## Band gap and effective electron mass for a set of sheets that contain lead

Calculations with PBEsol in GPAW 26.7.0 gave the band gap and effective electron mass of the 6 sheets that contain lead in this table. Before these calculations, the crystal structures were relaxed with PBE.

| crystal | band gap (eV) | electron mass (mₑ) |
|---|---|---|
| Ge6SnPbSe5S3 | 0.975 | 0.3 |
| Ge6Pb2Se5S3 | 0.923 | 0.3 |
| Pb4SO3 | 1.502 | 0.4 |
| PbO | 2.481 | 0.5 |
| Pb2SO | 1.338 | 0.7 |
| Pb4S3O | 0.954 | 1.3 |

PbO has the largest band gap in the table, 2.481 eV. Ge6Pb2Se5S3 has the smallest band gap, 0.923 eV. No clear link between band gap and effective electron mass appears in these data.